Crystals of space group P4_2/mmc and their computed longitudinal speed of sound, lattice parameter c and transverse speed of sound

Below are longitudinal speed of sound, lattice parameter c and transverse speed of sound of 10 crystals of space group P4_2/mmc. They come from PBEsol calculations run in the unnamed code.

\begin{tabular}{lrrr}
\hline
crystal & longitudinal speed of sound (km/s) & c (Å) & transverse speed of sound (km/s) \\
\hline
TiPtMo2 & 5.603 & 4.9419 & 2.77 \\
NiO & 6.663 & 4.9515 & 2.97 \\
AlWMo2 & 6.224 & 4.9737 & 3.51 \\
NbPtMo2 & 5.577 & 5.0307 & 2.76 \\
ReW3 & 5.134 & 5.0318 & 2.66 \\
TaW3 & 4.862 & 5.0785 & 2.47 \\
TaPtMo2 & 5.192 & 5.0793 & 2.56 \\
CuO & 5.634 & 5.0905 & 1.98 \\
PtSe & 3.758 & 6.3919 & 1.47 \\
PdSe & 3.834 & 6.4073 & 1.29 \\
\hline
\end{tabular}

Sorting by the longitudinal speed of sound roughly sorts the crystals by the transverse speed of sound as well, in the same direction. The tendency does not hold for CuO and ReW3. CuO has a higher longitudinal speed of sound (5.634 km/s vs. 5.134 km/s). Its transverse speed of sound is nonetheless lower (1.98 km/s vs. 2.66 km/s). For the longitudinal speed of sound, PtSe marks the low end of the table and NiO the high end.